The table lists c-axis product of resistivity and mean free path, volume per atom and minimum optical phonon frequency for 11 crystals of space group P-3m1. All values were calculated with PBE in VASP.

| crystal | c-axis product of resistivity and mean free path (×10⁻¹⁶ Ω m²) | volume per atom (Å³) | min. optical phonon at Γ (cm⁻¹) |
|---|---|---|---|
| Ga3Ag2 | 8.3 | 19.62 | 42.9 |
| In3Pt2 | 27.1 | 20.79 | 62.3 |
| CuAgSn2 | 13.7 | 21.64 | 88.0 |
| Al3Pt2 | 27.7 | 16.29 | 103.9 |
| Al3NiCu2 | 12.9 | 12.85 | 106.6 |
| Al3Cu2 | 13.2 | 15.00 | 116.9 |
| TaW2 | 8.7 | 16.73 | 147.4 |
| W2Mo | 7.4 | 16.05 | 155.9 |
| HfTi2C3 | 22.3 | 10.99 | 159.7 |
| NbAl2Ru3 | 17.6 | 14.38 | 164.6 |
| Al3Ni2 | 18.2 | 13.88 | 194.3 |

The c-axis product of resistivity and mean free path is largest for Al3Pt2 (27.7 ×10⁻¹⁶ Ω m²) and smallest for W2Mo (7.4 ×10⁻¹⁶ Ω m²). No clear tendency links the volume per atom to the c-axis product of resistivity and mean free path in these data.